**Computed distance to the site's neighbours, density of states near the Fermi level and change in volume per atom for a set of point defects in crystals that contain aluminium**

For 18 point defects in crystals that contain aluminium, the distance to the site's neighbours, density of states near the Fermi level and change in volume per atom were computed with r2SCAN using VASP, and the results are collected in the following table.

| crystal | crystal structure | defect | mean distance to neighbours (Å) | DOS within 0.4 eV of the Fermi level (states/eV per atom) | change in volume (%) |
|---|---|---|---|---|---|
| Ti3Ta3Al2C4 | P3m1 | 16.7% V | 2.04 | 0.4 | -1.181 |
| AlMo3C2N2 | P-3m1 | 12.5% O | 2.18 | 0.2 | 0.431 |
| TiTaAlC | P-3m1 | Hf-doped, cell of 32 atoms | 2.20 | 0.3 | 1.153 |
| Hf2Al4C5 | R-3m | 20% N | 2.30 | 0.1 | -1.688 |
| Al2Pt | antifluorite | Zn-doped, cell of 24 atoms | 2.60 | 0.4 | -0.009 |
| MgAl2Cu | Cmcm | 12.5% Li | 2.64 | 0.3 | 0.888 |
| Al2Cu | I4/mcm | 6.25% Cd | 2.68 | 0.3 | 2.079 |
| Al2NiAgRu | I4mm | Ir-doped, cell of 25 atoms | 2.68 | 0.4 | 0.209 |
| TiAl | P4/mmm | 6.25% B | 2.73 | 0.8 | -2.203 |
| LaScAl4 | Pmma | Ga-doped, cell of 24 atoms | 2.73 | 0.5 | -0.269 |
| TiTaAl6 | Cmmm | V-doped, cell of 32 atoms | 2.78 | 0.3 | -0.991 |
| AlCu | C2/m | 20% Hg | 2.78 | 0.2 | 5.340 |
| Li6AlCu | P-6m2 | 5.56% Ag | 2.79 | 0.3 | -1.542 |
| NbAl10Mo | R-3 | 2.5% Zn | 2.80 | 0.2 | -0.024 |
| Ta3Al5 | P4/mmm | 20% Si | 2.82 | 0.5 | -1.514 |
| Nb4Al3 | P6/mmm | Hf-doped, cell of 28 atoms | 3.08 | 0.7 | 0.745 |
| AlMo3C2 | P6_3/mmc | 25% Pb | 3.09 | 0.7 | 2.822 |
| ScAl2 | cubic Laves | 12.5% Hf | 3.14 | 0.5 | -0.810 |

The densities of states near the Fermi level and changes in volume per atom in the table show no consistent connection. A mean change in volume per atom of 1.691 % is obtained for the 4 crystals that contain copper, compared with -0.238 % for the others. The changes in volume per atom range from -2.203 % for TiAl with 6.25% B to 5.340 % for AlCu with 20% Hg.